## Elastic constant C33, transverse speed of sound and longitudinal speed of sound across crystals that contain sulfur

This table holds calculated values of the elastic constant C33, transverse speed of sound and longitudinal speed of sound for 12 crystals that contain sulfur. The calculations were done in UPET at the PET-OMat-S level.

| crystal | structure | C33 (GPa) | transverse speed of sound (km/s) | longitudinal speed of sound (km/s) |
|---|---|---|---|---|
| Zr2SiGeS2 | P-4m2 | 218.43 | 3.929 | 6.515 |
| Pd4Se3S5 | R3 | 125.22 | 1.399 | 4.083 |
| SnPb2SeS2 | I4/mmm | 119.10 | 1.840 | 3.409 |
| ZnPbS2 | P4/mmm | 114.17 | 2.150 | 3.835 |
| Zn4TeSeS2 | P3m1 | 109.86 | 2.352 | 4.376 |
| GaInS3 | R3c | 103.29 | 1.991 | 4.503 |
| NaIrS2 | P-3m1 | 90.61 | 2.427 | 4.385 |
| Cd6TeSeS4 | P3m1 | 79.06 | 1.778 | 3.716 |
| Mg4Hg4Se3S5 | R3m | 76.15 | 1.781 | 3.692 |
| Cd4HgSe4S | R3m | 75.14 | 1.644 | 3.403 |
| ZrSnS4 | P-4m2 | 55.96 | 2.468 | 4.210 |
| AlTlSeS | P4/mmm | 50.32 | 1.590 | 3.399 |

Crystals with a higher longitudinal speed of sound mostly have a higher transverse speed of sound as well, although this is a tendency rather than a strict rule. Compare Pd4Se3S5 with SnPb2SeS2. Although the longitudinal speed of sound of Pd4Se3S5 (4.083 km/s) is higher than that of SnPb2SeS2 (3.409 km/s), the transverse speed of sound of Pd4Se3S5 (1.399 km/s) is lower than that of SnPb2SeS2 (1.840 km/s). GaInS3 and ZrSnS4 form a further exception. The longitudinal speed of sound of GaInS3 is higher (4.503 km/s against 4.210 km/s for ZrSnS4), while the transverse speed of sound of GaInS3 is lower, with 1.991 km/s against 2.468 km/s. For the 7 crystals that contain selenium, the mean longitudinal speed of sound comes to 3.725 km/s. The remaining crystals average 4.690 km/s.